Results for films that contain cadmium, mean nearest-neighbour distance, band gap and ionisation energy

With r2SCAN in the unnamed code, the mean nearest-neighbour distance, band gap and ionisation energy were calculated for 20 films that contain cadmium. The results are listed in the table.

| crystal | crystal structure | film | mean nearest-neighbour distance (Å) | band gap (eV) | ionisation energy (eV) |
|---|---|---|---|---|---|
| CdPb4Te5(110) | I4/m | 14.2 Å | 3.0019 | 0.9 | 4.666 |
| CdSb(010) | Pbca | 8.4 Å | 2.7972 | 1.0 | 4.665 |
| CdHg2Te2Se(11-20) | P3m1 | 9.2 Å | 2.7019 | 1.2 | 5.366 |
| Zn2CdHg2Te5(010) | Imm2 | 4.5 Å | 2.6665 | 1.8 | 5.273 |
| ZnCdTe2(11-20) | P3m1 | 11.0 Å | 2.6656 | 2.1 | 5.538 |
| Mg2Cd2HgTeSe4(100) | C2 | 9.7 Å | 2.5741 | 1.6 | 6.093 |
| InCdSbS(11-20) | R3m | 4.4 Å | 2.5600 | 2.3 | 5.555 |
| CdS(110) | zinc blende | 10.3 Å | 2.4982 | 2.0 | 6.212 |
| Mg2CdSeS2(010) | Cmc2_1 | 3.6 Å | 2.4000 | 3.5 | 6.407 |
| Mg2ZnCd2S5(100) | Imm2 | 8.0 Å | 2.3917 | 2.7 | 6.357 |
| Cd2SiSnP4(100) | I-4 | 11.5 Å | 2.3592 | 1.1 | 5.182 |
| CdGeAsP(11-20) | R3m | 4.1 Å | 2.3554 | 1.3 | 5.628 |
| CdF2(111) | – | 10 Å, F at the surface | 2.3114 | 3.9 | 8.480 |
| CdSiP2(110) | I-42d | 14.0 Å | 2.3072 | 1.4 | 5.683 |
| ZnCd3O4(010) | C2/m | 6.6 Å | 2.0974 | 0.2 | 5.048 |
| ScInCdO4(11-20) | R3m | 7.0 Å | 2.0733 | 2.0 | 5.814 |
| HfCdO3(11-20) | R3c | 11.0 Å | 2.0534 | 2.8 | 6.550 |
| CdSnO3(11-20) | R-3 | 5.5 Å | 2.0453 | 1.8 | 6.868 |
| MgCd2O3(11-20) | P3m1 | 5.2 Å | 2.0041 | 1.6 | 5.590 |
| Mg2ZnCdO4(11-20) | P3m1 | 6.6 Å | 1.9391 | 2.2 | 5.864 |

At the top of the range in band gap stands CdF2(111), with 3.9 eV. At the bottom stands ZnCd3O4(010), with 0.2 eV. In most cases, a higher ionisation energy goes with a larger band gap. Exceptions may occur. Mg2Cd2HgTeSe4(100) is an exception. Its ionisation energy is higher than that of InCdSbS(11-20) (6.093 eV against 5.555 eV). Yet its band gap, 1.6 eV, is smaller than that of InCdSbS(11-20), 2.3 eV. If only the 4 crystals that contain sulfur are taken, the mean band gap is 2.6 eV. For the others, the mean is 1.7 eV.